The table lists the formation energy, mean nearest-neighbour distance and lattice parameter b of 14 crystals of space group Fddd, calculated with MACE-MPA-0 in MACE.

```
crystal   formation energy (eV/atom)  mean nearest-neighbour distance (Å)  b (Å)
In2Ru                         0.0790                                2.840   8.88
MnSn2                        -0.0140                                2.796   9.57
NbAl2                        -0.2721                                2.750   8.42
NbGe2                        -0.3838                                2.679   8.68
HfSi2                        -0.4708                                2.650   8.57
TiGe2                        -0.4338                                2.648   8.58
RbRu2Ge2                     -0.0630                                2.619  10.75
Ga2Ru                        -0.3830                                2.581   8.28
TiSi2                        -0.5605                                2.543   8.18
LiAuS                        -0.7272                                2.415   9.16
LiAuO                        -1.0044                                2.051   8.21
SnO2                         -1.4346                                1.946  11.47
Na2SeO4                      -1.5101                                1.876  10.39
Na2SO4                       -1.9678                                1.747  10.03
```

Crystals with a larger mean nearest-neighbour distance mostly had a higher formation energy as well. Against this, NbGe2 had a larger mean nearest-neighbour distance than RbRu2Ge2 (2.679 Å and 2.619 Å), while its formation energy was lower (-0.3838 eV/atom and -0.0630 eV/atom).

HfSi2 and Ga2Ru did not follow the tendency either. Although HfSi2 had the larger mean nearest-neighbour distance, 2.650 Å to 2.581 Å, its formation energy of -0.4708 eV/atom was lower than the -0.3830 eV/atom found for Ga2Ru. Across the table, the formation energy ranged from -1.9678 eV/atom for Na2SO4 to 0.0790 eV/atom for In2Ru. The mean formation energy was -1.4792 eV/atom for the 4 crystals that contain oxygen and -0.3229 eV/atom for all other entries.